## Data on band gaps for crystals of space group R3m that contain sulfur

Using GPAW with LDA, we calculated the band gaps of 9 crystals of space group R3m that contain sulfur, and the results are collected in the table. All crystal structures had been relaxed with r2SCAN+D3(BJ) before these calculations. Only the formula is needed for the mean atomic mass, so it is not a result of the calculations.

\begin{tabular}{lrr}
\hline
crystal & mean atomic mass (u) & band gap (eV) \\
\hline
NbS2 & 52.34 & 0.00 \\
Ga2SeS & 62.62 & 1.06 \\
HfMoS4 & 67.11 & 0.00 \\
MoSeS & 68.99 & 0.75 \\
InS & 73.44 & 0.59 \\
TaS2 & 81.69 & 0.00 \\
WSeS & 98.29 & 0.90 \\
W2Se3S & 106.11 & 0.94 \\
TaTeS & 113.54 & 0.00 \\
\hline
\end{tabular}

Here, band gap and mean atomic mass show no consistent connection. Mean band gap: 0.91 eV for the 4 crystals that contain selenium, 0.12 eV for the others.